Below are the density and volume per atom of 8 crystals that contain gallium, as calculated using PBE in GPAW. The mean atomic mass is not a calculated result: it follows directly from the chemical formula.

| crystal | mean atomic mass (u) | density (g/cm³) | volume per atom (Å³) |
|---|---|---|---|
| GaInO3 (P6_3/mmc) | 46.5 | 6.373 | 12.119 |
| SrGa2H2 (P-3m1) | 45.8 | 4.731 | 16.083 |
| Ga3AlAs4 (R3m) | 67.0 | 4.657 | 23.882 |
| GaSb (I-4m2) | 95.7 | 6.620 | 24.015 |
| Ga2SbP (P-4m2) | 73.0 | 4.785 | 25.352 |
| GaCuTeSe (Cc) | 85.0 | 5.551 | 25.416 |
| GaInAs2 (P-4m2) | 83.6 | 5.213 | 26.630 |
| GaIn3As4 (Amm2) | 89.2 | 5.286 | 28.032 |

At the top of the range for volume per atom is GaIn3As4, with 28.032 Å³. At the bottom is GaInO3, with 12.119 Å³. Crystals whose mean atomic mass is higher mostly show a larger volume per atom as well. Compare GaSb with GaInAs2: mean atomic mass 95.7 u against 83.6 u, volume per atom 24.015 Å³ against 26.630 Å³. Here the higher mean atomic mass comes with a smaller volume per atom, contrary to the tendency.